### Phosphorus vacancies: calculated defect formation energy and outward shift of the neighbours

For 11 phosphorus vacancies we calculated the defect formation energy and outward shift of the neighbours with MACE-MPA-0, using MACE 0.3.16. The results are collected in the table below.

| crystal | crystal structure | defect | defect formation energy (eV) | mean outward shift of neighbours (Å) |
|---|---|---|---|---|
| B3AsP2 | P3m1 | P vacancy (site 1 of 2), cell of 23 atoms | 3.86 | 0.4 |
| Ni2AsP | P-6m2 | P vacancy, cell of 35 atoms | 0.85 | 0.3 |
| LiP5 | Pna2_1 | P vacancy (site 5 of 5), cell of 23 atoms | 0.52 | 0.0 |
| GaIn2SbP2 | P3m1 | P vacancy (site 4 of 4), cell of 35 atoms | 1.98 | -0.1 |
| In4As2PN | R3m | P vacancy, cell of 31 atoms | 1.63 | -0.2 |
| In4SbPN2 | Cm | P vacancy, cell of 31 atoms | 0.34 | -0.3 |
| In3AsPN | P3m1 | P vacancy, cell of 23 atoms | 1.57 | -0.3 |
| Al3GaAsP3 | Pmm2 | P vacancy (site 3 of 3), cell of 31 atoms | 3.17 | -0.3 |
| Al5Sb2P3 | I-4m2 | P vacancy (site 1 of 2), cell of 29 atoms | 3.56 | -0.3 |
| GaIn2P3 | P3m1 | P vacancy (next to 1 Ga and 3 In), cell of 23 atoms | 1.84 | -0.3 |
| Ga2InP3 | P3m1 | P vacancy (next to 1 Ga and 3 In), cell of 23 atoms | 1.48 | -0.4 |

Knowing the defect formation energy of a crystal in this set does not tell you much about its outward shift of the neighbours. Of the crystals listed, the P vacancy in B3AsP2 has the highest defect formation energy (3.86 eV) and the P vacancy in In4SbPN2 has the lowest defect formation energy (0.34 eV). We consider neutral defects only, and the energies assume atoms are exchanged with the pure elements.